### Sulfur vacancies: outward shift of the neighbours, maximum shift of a host atom and defect formation energy

For 18 sulfur vacancies, outward shift of the neighbours, maximum shift of a host atom and defect formation energy were calculated with MACE-MPA-0 using MACE. The results are given below.

```
crystal     crystal structure                                                                defect  mean outward shift of neighbours (Å)  max. shift of a host atom (Å)  defect formation energy (eV)
ZrHfS4                      –            S vacancy (next to 2 Hf and 1 Zr), sheet, cell of 35 atoms                                   0.4                           0.38                          2.31
HfS2                        –                                    S vacancy, sheet, cell of 35 atoms                                   0.3                           0.35                          2.70
CsLaS2                   R-3m   S vacancy, +2% biaxial strain in the (0001) plane, cell of 27 atoms                                   0.2                           0.24                          3.99
NaLuSeS                I4_1md                                           S vacancy, cell of 31 atoms                                   0.1                           0.23                          4.34
NbWS4                       –             S vacancy (next to 2 Nb and 1 W), sheet, cell of 35 atoms                                   0.1                           0.19                          2.62
La4MgS6O               P6_3mc                             S vacancy (5-fold site), cell of 23 atoms                                   0.1                           0.31                          3.83
Mo3Se2S4                    –                      S vacancy (site 2 of 4), sheet, cell of 26 atoms                                   0.1                           0.06                          2.50
Sn4Te2SeS                P2/m  S vacancy, −1.5% biaxial strain in the (001) plane, cell of 31 atoms                                   0.0                           0.14                          1.47
Zr2SN2               P6_3/mmc                                           S vacancy, cell of 29 atoms                                   0.0                           0.08                          3.37
Sn4S5                    I4/m                             S vacancy (5-fold site), cell of 35 atoms                                   0.0                           0.30                          0.59
NaS                     P-62m                             S vacancy (site 2 of 2), cell of 35 atoms                                  -0.1                           0.28                          0.67
ZnHgSeS                  P3m1                             S vacancy (site 2 of 4), cell of 47 atoms                                  -0.2                           1.96                          1.20
MgZnS2                  P-4m2  S vacancy, +1.5% biaxial strain in the (001) plane, cell of 31 atoms                                  -0.2                           0.78                          4.06
CsGaS2                   C2/c                                           S vacancy, cell of 31 atoms                                  -0.2                           0.29                          2.42
Zn5SeS4                   R3m                             S vacancy (site 4 of 4), cell of 29 atoms                                  -0.3                           0.59                          3.81
Zn2CdS3                 I-4m2                            S vacancy (next to 4 Zn), cell of 29 atoms                                  -0.3                           0.60                          3.81
Ga6Te3SeS2                  –                                    S vacancy, sheet, cell of 35 atoms                                  -0.3                           0.30                          2.60
Mg4TeSe2S                  Cm                                           S vacancy, cell of 31 atoms                                  -0.3                           0.47                          4.48
```

Defect formation energy ranges from 0.59 eV for the S vacancy in Sn4S5 to 4.48 eV for the S vacancy in Mg4TeSe2S. From these data, no systematic connection between defect formation energy and maximum shift of a host atom can be stated. Averaged over the 3 crystals that contain magnesium, the defect formation energy is 4.12 eV. Averaged over the rest, it is 2.56 eV.